Band gap and effective electron mass of crystals of two elements from calculation

We calculate the band gap and effective electron mass of 9 crystals of two elements with PBEsol, using FLEUR, and collect the results in the table below. Before these calculations, another method, PBE, relaxed the structures.

| crystal | structure | band gap (eV) | electron mass (mₑ) |
|---|---|---|---|
| NaCl | CsCl type | 3.84 | 0.36 |
| MgCl2 | rutile | 4.36 | 0.36 |
| Li2O | antifluorite | 4.82 | 0.51 |
| BAs | zinc blende | 1.11 | 0.29 |
| NaI | CsCl type | 2.19 | 0.24 |
| NaF | CsCl type | 5.55 | 0.53 |
| KI | CsCl type | 3.14 | 0.29 |
| LiBr | rock salt | 4.74 | 0.34 |
| ZrO2 | I4_1/amd | 3.83 | 0.62 |

In general, a larger band gap goes with a larger effective electron mass in this table. The tendency breaks for LiBr and ZrO2. With 4.74 eV against 3.83 eV, the band gap of LiBr is larger, yet its effective electron mass (0.34 mₑ) is smaller than that of ZrO2 (0.62 mₑ). Compare NaCl with ZrO2. Their band gaps almost match, at 3.84 eV and 3.83 eV, while their effective electron masses differ clearly, at 0.36 mₑ and 0.62 mₑ.